The table lists density of states near the Fermi level, change in volume per atom and substitution energy for 19 lead-doped crystals. All values were calculated with r2SCAN in VASP.

```
crystal     crystal structure                      defect  DOS within 0.4 eV of the Fermi level (states/eV per atom)  change in volume (%)  substitution energy (eV)
Bi2SbSe3                P-3m1  Pb-doped, cell of 24 atoms                                                       0.51                  1.09                     -1.12
Ca3Rh4Sn13              Pm-3n  Pb-doped, cell of 40 atoms                                                       0.37                  0.14                     -0.13
LiBi                   P4/mmm  Pb-doped, cell of 32 atoms                                                       0.33                 -0.11                      0.09
Nb3Bi                   Pm-3n  Pb-doped, cell of 32 atoms                                                       0.70                  0.02                      0.20
Y5Si3                P6_3/mcm  Pb-doped, cell of 32 atoms                                                       0.56                  1.53                      0.34
La2BiO2                I4/mmm  Pb-doped, cell of 25 atoms                                                       0.20                  0.67                      0.70
InNi3Sn2               P6/mmm  Pb-doped, cell of 36 atoms                                                       0.43                  0.51                      0.78
MgNi2Sb               Heusler  Pb-doped, cell of 32 atoms                                                       0.44                  0.76                      0.81
AlGaInBSb4                 Cm  Pb-doped, cell of 32 atoms                                                       0.11                  2.34                      0.99
Hf2GaSb3                P-4m2  Pb-doped, cell of 24 atoms                                                       0.35                  2.60                      1.24
Mo3Sn                   Pm-3n  Pb-doped, cell of 32 atoms                                                       0.56                  0.43                      1.45
InRh                CsCl type  Pb-doped, cell of 32 atoms                                                       0.53                  0.70                      1.57
CaCuP                P6_3/mmc  Pb-doped, cell of 24 atoms                                                       0.26                  5.77                      2.83
Al2GaCo3               P4/mmm  Pb-doped, cell of 24 atoms                                                       0.43                  4.82                      2.94
HfTi2TaSi8                 Pm  Pb-doped, cell of 24 atoms                                                       0.32                  6.94                      6.01
MoP                   WC type  Pb-doped, cell of 36 atoms                                                       0.42                  3.46                      6.09
TiMoC2                   R-3m  Pb-doped, cell of 28 atoms                                                       0.32                  3.60                      6.87
Hf2Ta2NbC5                R3m  Pb-doped, cell of 30 atoms                                                       0.25                  2.79                      7.73
ZrTi3N4                 Pm-3m  Pb-doped, cell of 32 atoms                                                       0.40                  2.09                      9.00
```

The change in volume per atom ranges from -0.11 % for Pb-doped LiBi to 6.94 % for Pb-doped HfTi2TaSi8. Crystals with a larger change in volume per atom mostly have a higher substitution energy as well. An exception: Pb-doped Y5Si3 has a larger change in volume per atom than Pb-doped Mo3Sn (1.53 % against 0.43 %), yet its substitution energy of 0.34 eV is lower than the 1.45 eV of Pb-doped Mo3Sn. Another case is Pb-doped CaCuP compared with Pb-doped ZrTi3N4. Pb-doped CaCuP has the larger change in volume per atom of the two, 5.77 %, while Pb-doped ZrTi3N4 has 2.09 %. However, the substitution energy of Pb-doped CaCuP is 2.83 eV, which is lower than the value for Pb-doped ZrTi3N4, 9.00 eV. Of the crystals listed, 3 contain titanium. Their mean change in volume per atom is 4.21 %, against 1.72 % for the others.

The energies below are for neutral defects, with atoms exchanged with the pure elements.